### Change in volume per atom and distance to the site's neighbours of tantalum-doped crystals, calculated values

We report the change in volume per atom and distance to the site's neighbours of 11 tantalum-doped crystals. Each value was calculated with PBEsol, as implemented in the unnamed code.

| crystal | crystal structure | defect | change in volume (%) | mean distance to neighbours (Å) |
|---|---|---|---|---|
| Bi | R-3m | Ta-doped, cell of 32 atoms | -5.312 | 3.0174 |
| PbSe | rock salt | Ta-doped, cell of 32 atoms | -1.904 | 2.6462 |
| HfFe2 | cubic Laves | Ta-doped, cell of 24 atoms | -0.852 | 2.8628 |
| ZrRuAs | P-62m | Ta-doped, cell of 27 atoms | -0.759 | 3.0104 |
| AuSn | NiAs type | Ta-doped, cell of 32 atoms | -0.726 | 2.7302 |
| HfNb3O6 | R-3 | Ta-doped, cell of 40 atoms | -0.530 | 2.0163 |
| NbN | I4_1md | Ta-doped, cell of 36 atoms | -0.017 | 2.2081 |
| TiS2 | Fd-3m | Ta-doped, cell of 48 atoms | 0.033 | 2.4309 |
| ZrHfTi2S8 | Pm | Ta-doped, cell of 24 atoms | 0.079 | 2.5134 |
| InN | wurtzite | Ta-doped, cell of 36 atoms | 0.503 | 1.9636 |
| LaVO4 | P2_1/c | Ta-doped, cell of 24 atoms | 1.863 | 1.8616 |

The change in volume per atom spans from -5.312 % for Ta-doped Bi to 1.863 % for Ta-doped LaVO4. A larger change in volume per atom is, in most cases, accompanied by a smaller distance to the site's neighbours. Compared with Ta-doped HfNb3O6, Ta-doped ZrHfTi2S8 has a larger change in volume per atom (0.079 % against -0.530 %) but a larger distance to the site's neighbours (2.5134 Å against 2.0163 Å), contrary to the trend.